# Crystals of four elements: calculated effective electron mass, shear modulus and volume per atom

The table lists the effective electron mass, shear modulus and volume per atom of 13 crystals of four elements, calculated with PBEsol in the unnamed plane-wave code.

```
crystal      structure  electron mass (mₑ)  shear modulus (GPa)  volume per atom (Å³)
Na3TaSe3S          R3m                 2.1                 3.33                  43.7
Mg2BeCd2Te5        R3m                 0.1                13.95                  31.4
ZnCd2Hg2S5          Cm                 0.1                19.21                  23.7
Mg2ZnCd2S5        Imm2                 0.2                19.90                  22.7
Be3CdSeS3          R3m                 0.4                40.81                  17.1
MgGePN            P3m1                 0.3                40.14                  16.7
LaScIn2O6        P-6m2                 0.3                22.91                  14.6
Mg2ZnCdO4         P3m1                 0.2                34.41                  12.9
LaYTa2O8            C2                 1.3                68.45                  12.8
KLiTa2O6         Fm-3m                 0.4               119.91                  12.4
LuTa2InO8           P2                 1.9                63.59                  12.2
SiGe3Sn4O16       Immm                 0.2               110.18                  10.6
ZrSi4GeN8         C2/m                 0.3               171.22                   9.5
```

Of all entries, Na3TaSe3S has the largest volume per atom (43.7 Å³) and ZrSi4GeN8 the smallest volume per atom (9.5 Å³). Most crystals with a larger volume per atom show a lower shear modulus. Be3CdSeS3 has a larger volume per atom than LaScIn2O6, 17.1 Å³ against 14.6 Å³. Its shear modulus is nevertheless higher, 40.81 GPa against 22.91 GPa. The mean volume per atom is 26.8 Å³ for the 4 crystals that contain sulfur and 14.8 Å³ for the others.